We calculated the band gaps of 12 crystals that contain oxygen with PBEsol+D3(BJ), using SIESTA. The results are listed below. All structures had been relaxed beforehand with PBEsol. The mean atomic mass is not a calculated result. It follows directly from the formula.

```
crystal             band gap (eV)  mean atomic mass (u)
MgSnBi2O6 (P4/mmm)           0.27                 65.70
AlBiO3 (P6_3/mmc)            1.29                 56.79
InGaZnO4 (R3m)               1.30                 44.85
ZnSnO3 (R-3)                 1.52                 46.42
MgCdSn2O6 (R3)               1.64                 47.01
In2Ag3BiO6 (C2/m)            1.81                 71.52
Ga3InO6 (R3)                 2.04                 42.00
ZnGa2O4 (spinel)             2.57                 38.40
SiGeO4 (I4_1md)              2.81                 27.45
LuAlO3 (P6_3/mmc)            3.42                 49.99
SrCO3 (Pnma)                 4.37                 29.53
SiO2 (I-42d)                 6.31                 20.03
```

There is a tendency for the band gap to be smaller when the mean atomic mass is higher. In2Ag3BiO6 and InGaZnO4 run counter to this tendency. The mean atomic mass of In2Ag3BiO6 (71.52 u) exceeds that of InGaZnO4 (44.85 u), whereas the band gap of In2Ag3BiO6 (1.81 eV) is larger than that of InGaZnO4 (1.30 eV). SiO2 has the largest band gap in the table, 6.31 eV, and MgSnBi2O6 has the smallest band gap, 0.27 eV. Averaged over the 3 crystals that contain bismuth, the band gap is 1.12 eV. For the rest it is 2.89 eV.